### Computed formation energy and volume per atom of selected crystals that contain cobalt

The table below lists the formation energy and volume per atom of 10 crystals that contain cobalt. All values were calculated with MACE-MPA-0 in MACE 0.3.16.

| crystal | structure | formation energy (eV/atom) | volume per atom (Å³) |
|---|---|---|---|
| CoCuAu | P3m1 | 0.235 | 14.04 |
| CrCo | P4/mmm | 0.053 | 10.89 |
| FeCoNi6 | Pmm2 | -0.035 | 11.04 |
| AlCo2Cu | C2/c | -0.114 | 11.65 |
| FeCo2Ge | Heusler | -0.163 | 11.78 |
| TiNbVCo9 | P4mm | -0.198 | 11.62 |
| FeCoB2 | Pmc2_1 | -0.372 | 7.74 |
| CoW2B2 | Immm | -0.478 | 10.41 |
| HfCo2MoSi2 | Pmn2_1 | -0.698 | 13.31 |
| Ti4CoIr3Sb4 | P-43m | -0.702 | 18.97 |

For these crystals, the formation energy and the volume per atom appear to vary independently of each other.